# Computed minimum direct gap, volume per atom and lattice parameter c of crystals of space group C2 that contain nitrogen

For 6 crystals of space group C2 that contain nitrogen, the table gives the minimum direct gap, volume per atom and lattice parameter c that SIESTA 5.4.2 yields at the PBE level.

| crystal | minimum direct gap (eV) | volume per atom (Å³) | c (Å) |
|---|---|---|---|
| Al2GaIn2N5 | 1.406 | 12.9 | 7.39 |
| Y4N3F3 | 1.998 | 16.2 | 6.04 |
| Sc4N3F3 | 2.209 | 13.1 | 5.74 |
| AlBN2 | 2.590 | 9.1 | 6.00 |
| NaLi3H8N4 | 2.667 | 9.3 | 5.02 |
| Al4N3F3 | 3.039 | 10.1 | 5.27 |

Crystals with a larger lattice parameter c mostly have a smaller minimum direct gap. One exception involves AlBN2 and Sc4N3F3. The lattice parameter c of AlBN2 is larger (6.00 Å against 5.74 Å), but its minimum direct gap is larger (2.590 eV against 2.209 eV). The minimum direct gap reaches its maximum for Al4N3F3 (3.039 eV) and its minimum for Al2GaIn2N5 (1.406 eV). As is usual for PBE, the volumes are slightly too large and the densities slightly too low.